**Elemental crystals: Fermi velocity and density of states near the Fermi level**

This table gives the Fermi velocity and density of states near the Fermi level of 6 elemental crystals. The values come from PBE calculations run in PySCF 2.15.1. These calculations start from structures relaxed with r2SCAN.

```
crystal,structure,mean Fermi velocity (×10⁵ m/s),DOS within 0.2 eV of the Fermi level (states/eV per atom)
Zn,hcp,15.01,0.2
W,bcc,8.05,0.4
Hf,hcp,4.47,0.7
Ru,hcp,6.96,0.7
W,hcp,5.25,1.0
W,fcc,4.71,1.3
```

W (fcc) has the highest density of states near the Fermi level, with 1.3 states/eV per atom. Zn has the lowest, with 0.2 states/eV per atom. The density of states near the Fermi level and the Fermi velocity tend to move in opposite directions. Where the density of states near the Fermi level is higher, the Fermi velocity is mostly lower.

W (hcp) and Hf form an exception. The density of states near the Fermi level of W (hcp) is 1.0 states/eV per atom, against 0.7 states/eV per atom for Hf. The Fermi velocity of W (hcp) is 5.25 ×10⁵ m/s, which is higher than the 4.47 ×10⁵ m/s of Hf. A mean density of states near the Fermi level of 0.9 states/eV per atom holds for the 3 crystals that contain tungsten. The remaining crystals give a mean of 0.5 states/eV per atom.